We computed volume per atom and density with r2SCAN in GPAW for 18 crystals of space group R3, and the table gives the results. The mean atomic mass simply comes from the formula and is not an output of the calculations.

```
crystal,volume per atom (Å³),density (g/cm³),mean atomic mass (u)
Al3Ga3WO12,9.59,6.07,35.0
NaTi2BiO6,11.81,5.96,42.4
Co3NiSi4,10.73,6.73,43.5
LaY2AlO6,13.57,5.38,44.0
Co4Si3Ge,10.96,7.43,49.1
ZnCdSn2O6,12.11,7.01,51.1
KNaTa2O6,14.05,6.15,52.0
TiRu2BiO6,11.77,7.83,55.5
Ru4Si3C,12.60,8.25,62.6
Hf2ZnCdO6,12.30,8.52,63.1
Si4GeSn3,23.30,4.82,67.6
Pd4Se3S5,18.53,6.14,68.6
Pd3PtSi4,14.62,8.90,78.3
RuMo3Ge4,15.07,9.36,84.9
In6NiCu2Ag3Au3,19.43,10.19,119.3
Nb3AlPtW3,16.41,13.31,131.5
WMo,16.05,14.47,139.9
Pt4Bi5P3,21.78,12.19,159.8
```

The volume per atom and the mean atomic mass move in the same direction for most of these crystals, with a larger volume per atom generally meaning a higher mean atomic mass. The tendency does not hold for Si4GeSn3 and WMo. The volume per atom is 23.30 Å³ for Si4GeSn3 and 16.05 Å³ for WMo, while the mean atomic mass is 67.6 u and 139.9 u respectively, so the mean atomic mass of Si4GeSn3 is lower. TiRu2BiO6 and LaY2AlO6 form one more exception. Although LaY2AlO6 has the larger volume per atom (13.57 Å³, compared with 11.77 Å³ for TiRu2BiO6), the mean atomic mass of LaY2AlO6 is lower, at 44.0 u against 55.5 u.

Whether all of these crystals can be made is not something these calculations show. A few of them exist only on paper.